### Volume per atom, density and formation energy in crystals that contain germanium, computed values

The table lists 8 crystals that contain germanium. For each one it gives the volume per atom, density and formation energy. All values were calculated with PET-OMat-S in UPET 0.3.1.

| crystal | structure | volume per atom (Å³) | density (g/cm³) | formation energy (eV/atom) |
|---|---|---|---|---|
| SiGe | Iba2 | 19.95 | 4.2 | 0.1671 |
| LaPd2Ge2 | I4/mmm | 19.86 | 8.3 | -0.8553 |
| Si5Ge2C | I-4 | 17.94 | 3.4 | 0.0955 |
| AuIrGe2 | Pmn2_1 | 17.37 | 12.8 | -0.0826 |
| TiNbGe4 | Amm2 | 16.63 | 7.2 | -0.3135 |
| ZrWSi2Ge2 | Amm2 | 15.91 | 8.3 | -0.1891 |
| Ti3Pd3Si2Ge | P-62m | 15.36 | 7.1 | -0.7535 |
| SiGe5C4 | Cm | 13.53 | 5.4 | 0.3688 |

In this table, volume per atom and density show no clear relation. We use one simple rule. Density equals mean atomic mass over volume per atom. In u and Å³, the factor 1.6605 converts this to g/cm³. The volume per atom spans from 13.53 Å³ for SiGe5C4 to 19.95 Å³ for SiGe.